For 9 films that contain bismuth, band gap, electron affinity, surface energy and ionisation energy were calculated with LDA using GPAW. The results are given below.

```
crystal          crystal structure    film  band gap (eV)  electron affinity (eV)  surface energy (J/m²)  ionisation energy (eV)
Bi2Se3(100)                   Pnma  17.5 Å            0.8                    4.58                   0.23                     5.4
Na3Bi(0001)               P6_3/mmc   4.8 Å            0.2                    2.72                   0.31                     3.0
Bi3SbTe4S2(010)                 Cm   4.2 Å            1.1                    3.82                   0.36                     4.9
TlBiTeSe(11-20)                R3m   4.3 Å            1.1                    3.85                   0.36                     4.9
Li2Bi2Se3S(100)               Imm2  14.0 Å            0.7                    4.39                   0.38                     5.0
BiSeI(010)                    Pnma   8.4 Å            1.6                    4.42                   0.40                     6.1
Ga2BiAs(11-20)                 R3m   8.4 Å            0.5                    4.10                   0.52                     4.6
Bi2TeO2(100)                I4/mmm   3.9 Å            0.8                    4.08                   0.52                     4.9
Al2BiAs(11-20)                 R3m   8.4 Å            0.7                    4.26                   0.58                     4.9
```

In this table, surface energy and electron affinity appear unrelated.